**Crystals of space group Immm that contain nitrogen: maximum zone-centre phonon frequency without LO shift, lattice parameter b, lattice parameter a and Poisson's ratio**

The maximum zone-centre phonon frequency without LO shift, lattice parameter b, lattice parameter a and Poisson's ratio in the following table were computed in UPET with PET-OMAD-S, for 9 crystals of space group Immm that contain nitrogen.

\begin{tabular}{lrrrr}
\hline
crystal & max. phonon at Γ, no LO shift (cm⁻¹) & b (Å) & a (Å) & Poisson's ratio \\
\hline
La3Ge2N3O4 & 816.88 & 3.85 & 3.832 & 0.277 \\
Y2InN3 & 511.88 & 4.84 & 3.401 & 0.260 \\
Zr3Hf2C2N3 & 601.81 & 4.57 & 3.236 & 0.228 \\
ZrHf4N5 & 567.83 & 4.51 & 3.187 & 0.254 \\
YGa2N3 & 565.34 & 4.66 & 3.111 & 0.313 \\
ZrTi2N3 & 586.66 & 4.35 & 3.057 & 0.270 \\
Hf2Ti5N7 & 594.88 & 4.31 & 3.042 & 0.258 \\
Nb3V2CN4 & 719.65 & 4.26 & 3.014 & 0.296 \\
Ti4NbN5 & 600.64 & 4.24 & 2.990 & 0.268 \\
\hline
\end{tabular}

Of all the crystals here, La3Ge2N3O4 has the highest maximum zone-centre phonon frequency without LO shift (816.88 cm⁻¹), while Y2InN3 has the lowest (511.88 cm⁻¹). Crystals with a larger lattice parameter b mostly have a lower maximum zone-centre phonon frequency without LO shift. Zr3Hf2C2N3 and ZrTi2N3 go against this. The lattice parameter b of Zr3Hf2C2N3 is larger (4.57 Å against 4.35 Å), but its maximum zone-centre phonon frequency without LO shift is higher than that of ZrTi2N3 (601.81 cm⁻¹ against 586.66 cm⁻¹). Some of these crystals exist only on paper, and calculations like these don't show which of them can actually be made.